## Formation energy and volume per atom of crystals of space group Immm

For this exercise I calculated the formation energy and volume per atom of 15 crystals of space group Immm with PET-OMAD-S, running UPET 0.3.1, and collected the results in the table below. The mean atomic mass in the table is not a result of the calculations. It follows from the formula alone.

| crystal | formation energy (eV/atom) | mean atomic mass (u) | volume per atom (Å³) |
|---|---|---|---|
| Ba3SrBi2 | −0.802 | 152.93 | 42.239 |
| Pb5SeS4 | −0.542 | 124.32 | 26.269 |
| BiSbSe3 | −0.133 | 113.53 | 26.199 |
| La2YSe3 | −1.859 | 100.61 | 25.728 |
| Ag5I2Cl3 | −0.347 | 89.95 | 22.897 |
| MgPb2S3 | −0.814 | 89.15 | 23.033 |
| Ta6VC7 | −0.647 | 87.19 | 10.673 |
| Sr2Hf2SiCl5 | −1.605 | 73.76 | 23.587 |
| YIn2N3 | −0.527 | 60.09 | 13.166 |
| NbMo3SiC3 | 0.233 | 55.61 | 11.760 |
| Zr2NbC3 | −0.876 | 51.90 | 12.071 |
| Zr2TiC3 | −0.871 | 44.39 | 11.829 |
| Al2Ga | 0.019 | 41.23 | 16.487 |
| ZrTi2C3 | −0.865 | 37.17 | 10.907 |
| Sc2TiN3 | −2.061 | 29.97 | 10.397 |

The volume per atom ranges from 10.397 Å³ for Sc2TiN3 up to 42.239 Å³ for Ba3SrBi2. On the whole, mean atomic mass rises with volume per atom in this table, though not in every case. Compare Al2Ga with Ta6VC7: with volume per atom values of 16.487 Å³ and 10.673 Å³, the volume per atom of Al2Ga is larger. Its mean atomic mass, however, is lower, at 41.23 u against 87.19 u. If I take only the 5 crystals that contain carbon, the mean volume per atom is 11.448 Å³. Without them it is 23.000 Å³.